Values of substitution energy and gap between filled and empty levels obtained for molybdenum-doped crystals that contain sulfur

Using VASP with PBE+D3(BJ), the substitution energy and gap between filled and empty levels were computed for 6 molybdenum-doped crystals that contain sulfur. The table below summarises the results.

| crystal | crystal structure | defect | substitution energy (eV) | gap between filled and empty levels (eV) |
|---|---|---|---|---|
| WS2 | R3m | Mo-doped, cell of 48 atoms | -0.20 | 0.9 |
| W3SeS5 | Cm | Mo-doped, cell of 27 atoms | -0.24 | 0.9 |
| W4Se7S | P3m1 | Mo-doped, cell of 36 atoms | -0.30 | 0.7 |
| WSeS | P-6m2 | Mo-doped, cell of 36 atoms | -0.39 | 0.5 |
| W4TeS7 | P3m1 | Mo-doped, cell of 36 atoms | -0.20 | 0.4 |
| W4Te3S5 | P3m1 | Mo-doped, cell of 36 atoms | -0.22 | 0.0 |

For the 3 crystals in the table that contain selenium, the substitution energy averaged -0.31 eV. The remaining crystals averaged -0.21 eV. The gap between filled and empty levels and the substitution energy did not appear to be related in any clear way for these crystals. The defects considered here were neutral. Their energies were calculated for atoms exchanged with the pure elements.